Crystals of space group I-42d: effective electron mass and band gap

The table below lists effective electron mass and band gap for 11 crystals of space group I-42d, all calculated with GLLB-SC in GPAW. Structural relaxation preceded these calculations and was done with r2SCAN.

| crystal | electron mass (mₑ) | band gap (eV) |
|---|---|---|
| InAlSb2 | 0.06 | 1.209 |
| GaAgTe2 | 0.06 | 0.805 |
| AlInAs2 | 0.08 | 1.630 |
| Ga2GeS | 0.08 | 1.439 |
| MgGeAs2 | 0.11 | 1.613 |
| AgGaS2 | 0.18 | 2.305 |
| Si2GeC | 0.25 | 1.040 |
| AlInP2 | 0.37 | 2.904 |
| SnS2 | 0.42 | 3.578 |
| LiGaTe2 | 0.54 | 2.807 |
| TiS2 | 1.33 | 2.688 |

In most cases, a crystal whose band gap is larger also has a larger effective electron mass. AlInAs2 runs against this tendency: its band gap of 1.630 eV is larger than that of Si2GeC (1.040 eV), yet its effective electron mass, 0.08 mₑ, is smaller than the 0.25 mₑ of Si2GeC.